Calculated bulk modulus and volume per atom of crystals of space group C2/m

Below are the bulk modulus and volume per atom of 10 crystals of space group C2/m. The values are results of SevenNet-l3i5 calculations carried out with SevenNet 0.13.0.

| crystal | bulk modulus (GPa) | volume per atom (Å³) |
|---|---|---|
| ZnPb5Se2S4 | 20.60 | 27.14 |
| MgAl4SnO8 | 162.93 | 10.79 |
| ZrTi6N7 | 282.97 | 9.98 |
| Cu2AgIr | 157.07 | 14.24 |
| HfRuPb2O6 | 174.57 | 13.38 |
| LuY5Ta2O14 | 140.63 | 13.36 |
| Sr2HfTiN4 | 137.87 | 13.88 |
| Ni2Ir3 | 255.21 | 13.14 |
| TlBiSeS | 35.87 | 29.16 |
| HfTi2C3 | 236.86 | 11.03 |

Crystals with a higher bulk modulus mostly have a smaller volume per atom. One exception is Ni2Ir3. Its bulk modulus is higher than that of MgAl4SnO8 (255.21 GPa against 162.93 GPa), but its volume per atom, 13.14 Å³, is larger than that of MgAl4SnO8, 10.79 Å³.